Calculated ionisation energy and band gap of films with (11-20) faces

We compute the ionisation energy and band gap of 6 films with (11-20) faces with PBEsol, using GPAW, and collect the results in the table below.

| crystal | crystal structure | film | ionisation energy (eV) | band gap (eV) |
|---|---|---|---|---|
| GaInSbAs(11-20) | R3m | 6.5 Å | 4.812 | 0.166 |
| ZnSnBi2(11-20) | R3m | 4.6 Å | 4.456 | 0.317 |
| Si2Ge(11-20) | P-3m1 | 7.8 Å, H-capped | 4.618 | 1.100 |
| In2AsN(11-20) | R3m | 3.9 Å | 5.260 | 1.327 |
| MgZnO2(11-20) | – | 8 Å, Zn at the surface | 5.527 | 1.924 |
| MgZnSe2(11-20) | – | 10 Å, Se at the surface | 5.967 | 2.265 |

A larger band gap mostly goes with a higher ionisation energy in this set. The trend does not hold for ZnSnBi2(11-20) and GaInSbAs(11-20). Although the band gap of ZnSnBi2(11-20) is larger (0.317 eV against 0.166 eV), its ionisation energy is lower (4.456 eV against 4.812 eV). Of all entries, MgZnSe2(11-20) shows the largest band gap, at 2.265 eV, while GaInSbAs(11-20) shows the smallest band gap, at 0.166 eV.